We report calculated band gap, effective electron mass, volume per atom and density for 18 crystals that contain germanium. Calculations used WC in SIESTA.

| crystal | structure | band gap (eV) | electron mass (mₑ) | volume per atom (Å³) | density (g/cm³) |
|---|---|---|---|---|---|
| Cs2GeSnBr6 | P4/m | 0.4 | 0.10 | 35.8 | 4.35 |
| Mg8SiGe3 | Pm-3m | 0.4 | 0.23 | 21.7 | 2.81 |
| Si9Ge | R3m | 0.4 | 0.26 | 20.6 | 2.63 |
| Ge3Se2O4 | C2 | 0.7 | 0.28 | 19.3 | 4.20 |
| Hf3Ge3N8 | Pm | 1.3 | 0.44 | 14.3 | 7.16 |
| Ge2N2O | Cc | 2.5 | 0.33 | 13.4 | 4.70 |
| MgGe3O4 | P2_1/m | 1.2 | 0.42 | 13.3 | 4.77 |
| Sc2SiGeO7 | Cm | 4.5 | 2.36 | 11.9 | 3.83 |
| ZrGe2N4 | R3m | 0.7 | 0.13 | 11.6 | 5.98 |
| Si3Ge3N8 | Pm | 3.1 | 0.42 | 11.6 | 4.24 |
| ZnGeN2 | Pna2_1 | 1.9 | 0.18 | 11.5 | 6.01 |
| GeSnO4 | P2/c | 1.0 | 0.16 | 10.8 | 6.54 |
| ZnCdGe2O6 | R3 | 1.7 | 0.19 | 10.7 | 6.48 |
| Zr2TiGeO8 | I-4 | 3.1 | 2.20 | 10.6 | 5.63 |
| GeC2O6 | C222 | 3.9 | 0.79 | 10.6 | 3.36 |
| Ti3GeO8 | Immm | 1.2 | 0.76 | 10.3 | 4.65 |
| MgGeN2 | R-3m | 2.1 | 0.38 | 9.7 | 5.32 |
| GeO2 | rutile | 0.9 | 0.19 | 9.7 | 5.97 |

The largest effective electron mass is found for Sc2SiGeO7, the smallest effective electron mass for Cs2GeSnBr6. A larger effective electron mass is mostly accompanied by a larger band gap. For Si9Ge and GeSnO4 the trend does not hold: Si9Ge has the larger effective electron mass (0.26 mₑ, 0.16 mₑ for GeSnO4), and its band gap of 0.4 eV is smaller than the 1.0 eV of GeSnO4. Another exception concerns Ge3Se2O4 and ZnGeN2. Although Ge3Se2O4 has the larger effective electron mass of the two (0.28 mₑ against 0.18 mₑ), the band gap of Ge3Se2O4 is smaller (0.7 eV against 1.9 eV).

The band gaps reported here, obtained with WC, are likely smaller than measured values. Such calculations give no indication of whether every crystal here can be made. Some are hypothetical.